**Crystals with the Heusler structure that contain molybdenum: Poisson's ratio and phonon-limited resistivity at 300 K**

The Poisson's ratio and phonon-limited resistivity at 300 K below were calculated for 7 crystals with the Heusler structure that contain molybdenum with PBEsol, using the unnamed code. The column of mean atomic mass follows directly from each formula.

```
crystal  Poisson's ratio  resistivity from phonons at 300 K (μΩ cm)  mean atomic mass (u)
Ti2CuMo           0.3261                                         17                  63.8
Ti2RuMo           0.3437                                          9                  73.2
TiNbMo2           0.3946                                         12                  83.2
ZrNbMo2           0.3914                                         11                  94.0
TaNbMo2           0.3380                                          4                 116.4
NbWMo2            0.3047                                          5                 117.2
TaW2Mo            0.3131                                          5                 161.1
```

Crystals with a higher mean atomic mass mostly have a lower phonon-limited resistivity at 300 K. TaW2Mo and TaNbMo2 break the pattern. The mean atomic mass of TaW2Mo is higher (161.1 u against 116.4 u), but its phonon-limited resistivity at 300 K is higher (5 μΩ cm against 4 μΩ cm). The highest phonon-limited resistivity at 300 K belongs to Ti2CuMo (17 μΩ cm), the lowest to TaNbMo2 (4 μΩ cm). For the 3 crystals that contain titanium, the mean phonon-limited resistivity at 300 K comes to 13 μΩ cm. The remaining crystals give 6 μΩ cm.